## Crystals that contain tungsten: maximum zone-centre phonon frequency without LO shift and density

Below are the calculated maximum zone-centre phonon frequency without LO shift and density of 12 crystals that contain tungsten. The calculations used EAM as implemented in LAMMPS.

| crystal | structure | max. phonon at Γ, no LO shift (cm⁻¹) | density (g/cm³) |
|---|---|---|---|
| TaW3 | Cmmm | 222 | 18.662 |
| Ta2W | CdI2 type | 170 | 17.559 |
| Ta2W4Mo | R-3m | 218 | 17.292 |
| TiW6 | Fmmm | 272 | 16.969 |
| Ta2W2Mo | Fmm2 | 238 | 16.534 |
| PtW2 | fluorite | 168 | 16.276 |
| TiTaW2 | Cmm2 | 254 | 14.775 |
| AgW | CsCl type | 193 | 14.693 |
| WMo3 | Immm | 280 | 12.429 |
| TiW | Cmme | 282 | 11.507 |
| Ni6WMo | P-6m2 | 294 | 11.110 |
| AlNi2W | Heusler | 284 | 9.937 |

Among these crystals, TaW3 has the highest density, 18.662 g/cm³, and AlNi2W has the lowest, 9.937 g/cm³. On the whole, density and maximum zone-centre phonon frequency without LO shift move in opposite directions here: where the density is higher, the maximum zone-centre phonon frequency without LO shift is mostly lower. The comparison of TaW3 with PtW2 runs against the tendency: the density of TaW3 is higher (18.662 g/cm³ against 16.276 g/cm³), whereas its maximum zone-centre phonon frequency without LO shift is higher (222 cm⁻¹ against 168 cm⁻¹). Although the density of Ta2W4Mo (17.292 g/cm³) is close to that of TiW6 (16.969 g/cm³), the two differ noticeably in maximum zone-centre phonon frequency without LO shift, with 218 cm⁻¹ against 272 cm⁻¹. Averaged over the 5 crystals that contain tantalum, the density is 16.964 g/cm³, while the remaining crystals average 13.274 g/cm³.